The table below lists the gap between filled and empty levels and maximum atomic spin moment of 15 point defects in crystals that contain iodine, all calculated with rev-vdW-DF2 in VASP.

```
crystal   crystal structure                                                               defect  gap between filled and empty levels (eV)  max. spin moment of an atom (μB)
CdPb2I6                P3m1                                           Ag-doped, cell of 36 atoms                                     0.000                              0.16
BiIO                 P4/nmm                                           Ge-doped, cell of 24 atoms                                     0.258                              0.29
SbSeI                  Pnma                                                             12.5% Te                                     0.000                              0.31
BiSeI                  Pnma                                           Te-doped, cell of 24 atoms                                     0.141                              0.34
NiIBr                   R3m                                   I-on-Br antisite, cell of 24 atoms                                     0.105                              1.23
NiI2                   R-3m                                          I vacancy, cell of 23 atoms                                     0.000                              1.16
IrTe6I3                R-3c                                           Fe-doped, cell of 40 atoms                                     0.136                              1.24
PbI2              CdI2 type  I vacancy, −3% biaxial strain in the (0001) plane, cell of 26 atoms                                     0.060                              0.09
SbI3                    R-3                                           Te-doped, cell of 32 atoms                                     0.135                              0.32
Mg3ICl5                P31m                                    Cl interstitial, cell of 28 atoms                                     0.511                              0.38
BiSI                   Pnma                                           Se-doped, cell of 24 atoms                                     0.138                              0.40
Ge3I4Br2              P-3m1                            I vacancy (site 2 of 2), cell of 35 atoms                                     0.083                              0.13
SbSI                   Pnma                                           Te-doped, cell of 24 atoms                                     0.036                              0.34
SbI3Cl8                 P-1                                                             11.1% Se                                     0.091                              0.17
TaI2Cl2                Immm                            I vacancy (site 2 of 2), cell of 29 atoms                                     0.190                              0.22
```

The maximum atomic spin moment spans from 0.09 μB for the I vacancy in PbI2 up to 1.24 μB for Fe-doped IrTe6I3. As far as this table shows, the gap between filled and empty levels cannot be told from the maximum atomic spin moment.